## Density, minimum optical phonon frequency, shear modulus and Debye temperature of crystals of space group Cm

The table holds calculated density, minimum optical phonon frequency, shear modulus and Debye temperature for 11 crystals of space group Cm. The method was SevenNet-0, and the program was SevenNet.

```
crystal      density (g/cm³)  min. optical phonon at Γ (cm⁻¹)  shear modulus (GPa)  elastic Debye temperature (K)
CaMg2CdTe4             3.942                            28.92                  8.8                            150
MnCdSeS                4.443                            33.94                 11.8                            185
LuGaO3                 5.752                            77.75                 23.1                            259
NiCu2Ag                9.290                            83.81                 31.0                            261
Si7Ge4C                3.557                            59.20                 31.8                            371
TaNb2Al7Co2            6.139                            69.91                 34.6                            323
WSiC2                  8.530                            73.53                 52.4                            370
CoNiRu                10.126                            85.95                 59.7                            357
FeNi3B4                7.094                           105.40                 64.5                            506
TaNb2C3                9.824                            82.82                 88.2                            448
MnFe2CoB2              7.697                           130.92                 90.9                            551
```

The density ranges from 3.557 g/cm³ for Si7Ge4C to 10.126 g/cm³ for CoNiRu. The density and the minimum optical phonon frequency mostly rise together. A crystal with a higher density usually has a higher minimum optical phonon frequency. The trend fails for TaNb2C3 and FeNi3B4. Their density values are 9.824 g/cm³ and 7.094 g/cm³. Their minimum optical phonon frequency values are 82.82 cm⁻¹ and 105.40 cm⁻¹. The minimum optical phonon frequency of TaNb2C3 is lower, although its density is higher. NiCu2Ag and MnFe2CoB2 give a second exception. NiCu2Ag has the higher density, 9.290 g/cm³ against 7.697 g/cm³. Yet its minimum optical phonon frequency is lower, at 83.81 cm⁻¹ against 130.92 cm⁻¹ for MnFe2CoB2.